The table below lists the minimum direct gaps of 13 crystals that contain oxygen, calculated with PBEsol+D3 in SIESTA. The crystal structures had been relaxed beforehand with PBEsol, a different method from the one used here. The column with the mean atomic mass is derived from the formula, not from the calculated results.

| crystal | structure | mean atomic mass (u) | minimum direct gap (eV) |
|---|---|---|---|
| GaBiO3 | R3c | 65.3 | 3.22 |
| LaGaO3 | R-3c | 51.3 | 3.74 |
| KLaSn2O6 | P4/mmm | 51.1 | 1.79 |
| Sr2SnO4 | I4/mmm | 51.1 | 3.02 |
| SnO2 | P6_222 | 50.2 | 1.89 |
| GaInO3 | C2/m | 46.5 | 1.54 |
| La3Al3N2O6 | Cm | 44.4 | 2.51 |
| CdSe2O5 | C2/c | 43.8 | 3.14 |
| AlInO3 | R3 | 38.0 | 2.72 |
| Si3SnO8 | Pmmm | 27.6 | 2.88 |
| SiGeO4 | P2_1/c | 27.5 | 2.80 |
| Al2O3 | R-3c | 20.4 | 6.01 |
| Li3PO4 | Pnma | 14.5 | 5.83 |

When minimum direct gap is compared with mean atomic mass, no clear pattern is found for these crystals. The largest minimum direct gap in the table is found for Al2O3 (6.01 eV), and the smallest minimum direct gap for GaInO3 (1.54 eV).